Below are 10 films that contain phosphorus. Their electron affinity and band gap were computed at the PBEsol+D3(BJ) level with GPAW. Before these calculations, all structures had been relaxed with PBE.

| crystal | crystal structure | film | electron affinity (eV) | band gap (eV) |
|---|---|---|---|---|
| AlIn2As2P(010) | Cm | 4.2 Å | 3.5 | 1.8 |
| GaInP2(11-20) | R3m | 4.1 Å | 3.7 | 1.9 |
| Al2Ga3As3P2(100) | Imm2 | 4.0 Å | 3.7 | 1.9 |
| AlP(11-20) | wurtzite | 11.7 Å | 4.0 | 1.8 |
| GaP(110) | zinc blende | 7.8 Å | 4.1 | 1.3 |
| In2AsP(11-20) | R3m | 8.6 Å | 4.1 | 1.0 |
| Al3Ga2As3P2(100) | Imm2 | 8.0 Å | 4.2 | 1.2 |
| InP(10-10) | wurtzite | 14.6 Å | 4.4 | 0.8 |
| Al5GaAs4P2(010) | Cm | 18.0 Å | 4.4 | 0.9 |
| Al4GaP5(100) | I-4 | 17.4 Å | 4.7 | 0.9 |

There is a general trend between the electron affinity and the band gap. It is not strict, but a larger electron affinity mostly means a smaller band gap. An example against the trend is GaInP2(11-20) compared with AlIn2As2P(010). With 3.7 eV against 3.5 eV, GaInP2(11-20) has the larger electron affinity. Its band gap, however, is larger: 1.9 eV against 1.8 eV. The electron affinity ranges from 3.5 eV for AlIn2As2P(010) to 4.7 eV for Al4GaP5(100). So Al4GaP5(100) has the largest value, and AlIn2As2P(010) has the smallest.